The formation energy, volume per atom and maximum atomic spin moment of selected crystals of space group P4/mmm, as calculated

For 10 crystals of space group P4/mmm, we report the formation energy, volume per atom and maximum atomic spin moment as obtained from calculations with PBE+U, run in VASP.

| crystal | formation energy (eV/atom) | volume per atom (Å³) | max. spin moment of an atom (μB) |
|---|---|---|---|
| Ba4Hf3VO12 | -3.579 | 14.3 | 1.00 |
| Eu4Ga8In8Cu3 | -0.255 | 22.6 | 6.71 |
| GdY4Zn5 | -0.362 | 23.1 | 7.06 |
| K3Mn2ZnF9 | -2.963 | 15.1 | 4.67 |
| Ba4Zr3MnO12 | -3.397 | 14.6 | 3.61 |
| K4FeCuF8 | -2.707 | 16.4 | 3.82 |
| Eu4Ga16Co3 | -0.358 | 18.7 | 6.68 |
| Cs2CdNiF6 | -2.643 | 17.2 | 1.84 |
| Cs4NiCuF8 | -2.608 | 19.6 | 1.85 |
| CaLaNi2O5 | -2.231 | 12.8 | 1.55 |

- The maximum atomic spin moments and volumes per atom in the table broadly rise together, so that a crystal with a larger maximum atomic spin moment usually also has a larger volume per atom.
- Set against Cs4NiCuF8, K3Mn2ZnF9 breaks the pattern: with 4.67 μB its maximum atomic spin moment is larger than the 1.85 μB of Cs4NiCuF8, but with 15.1 Å³ its volume per atom is smaller than the 19.6 Å³ of Cs4NiCuF8.
- The mean volume per atom is 13.9 Å³ among the 3 crystals that contain oxygen and 19.0 Å³ among the rest.